## A look at distance to the site's neighbours, change in volume per atom, maximum gap near the Fermi level and maximum atomic spin moment in point defects in crystals that contain oxygen

Using VASP and revTPSS, we calculated the distance to the site's neighbours, change in volume per atom, maximum gap near the Fermi level and maximum atomic spin moment for 7 point defects in crystals that contain oxygen, and the table shows the results.

```
crystal    crystal structure                                          defect  mean distance to neighbours (Å)  change in volume (%)  max. gap near the Fermi level (eV)  max. spin moment of an atom (μB)
CdSb2O6                P-31m                      Mo-doped, cell of 27 atoms                             1.98                 -0.20                                1.89                              0.69
SrTiO3                P4/mmm  16.7% N, +1% biaxial strain in the (001) plane                             2.01                  1.56                                0.57                              0.52
ZrO2                    Ccce  25% N, −3.6% biaxial strain in the (110) plane                             2.43                  2.63                                1.95                              0.46
ScBO3                   R-3c                      Ge-doped, cell of 40 atoms                             1.83                  2.08                                2.48                              0.34
ZnCdSiO4          I2_12_12_1                       P-doped, cell of 28 atoms                             2.23                  3.96                                0.91                              0.34
KIO3                      P1                                          25% Si                             1.59                  0.32                                3.24                              0.14
Hf2SiSnO8              I-4m2                      In-doped, cell of 48 atoms                             2.02                  2.41                                2.95                              0.09
```

Of all the crystals here, ZrO2 with 25% N has the largest distance to the site's neighbours (2.43 Å) and KIO3 with 25% Si the smallest (1.59 Å). Look down the table and a trend appears: crystals whose distance to the site's neighbours is larger usually have a change in volume per atom that is larger. The trend does not hold for Mo-doped CdSb2O6 and Ge-doped ScBO3. With 1.98 Å against 1.83 Å, Mo-doped CdSb2O6 is the one whose distance to the site's neighbours is larger, but its change in volume per atom is smaller (-0.20 % against 2.08 %). Take Mo-doped CdSb2O6 and SrTiO3 with 16.7% N. Their distances to the site's neighbours are almost equal, at 1.98 Å and 2.01 Å, while their changes in volume per atom, at -0.20 % and 1.56 %, are clearly different.